**Crystals of three elements: effective electron mass, effective hole mass and band gap**

The table lists the effective electron mass, effective hole mass and band gap of 14 crystals of three elements, which we calculate with PBE+D4 in CP2K 2026.2. We use crystal structures that were previously relaxed with PBE.

```
crystal,structure,electron mass (mₑ),hole mass (mₑ),band gap (eV)
AlGa5As6,R3,0.03,0.08,0.358
GaAlAs2,P3m1,0.05,0.14,0.722
Cd5Te2S3,I-4m2,0.07,0.18,0.429
Zn7CdTe8,R3m,0.08,0.28,0.882
Al5GaAs6,Pmm2,0.10,0.20,1.406
Ga2Se2S,P1,0.16,0.37,1.024
Ga4Se3S3,P1,0.17,0.40,1.070
AlGa5N6,R3,0.19,0.45,2.088
InCu7O4,C2/m,0.21,1.38,0.466
Al5Sb2As3,Imm2,0.35,0.32,0.844
Al3AsP2,P3m1,0.35,0.38,1.663
Al3As2P,C222,0.38,0.27,1.499
KCu7O4,C2/m,1.14,1.03,0.705
NaCu7O4,C2/m,1.54,1.10,0.709
```

NaCu7O4 has the largest effective electron mass in the table (1.54 mₑ), and AlGa5As6 has the smallest effective electron mass (0.03 mₑ). The effective electron mass and the effective hole mass follow a common tendency, with a larger effective electron mass generally going with a larger effective hole mass.

Compared with Ga4Se3S3, Al3As2P has a larger effective electron mass (0.38 mₑ against 0.17 mₑ) but a smaller effective hole mass (0.27 mₑ against 0.40 mₑ), contrary to the trend. The mean effective electron mass is 0.96 mₑ among the 3 crystals that contain oxygen and 0.18 mₑ among the others.

Compared with measurement, band gaps from PBE+D4 are usually too small.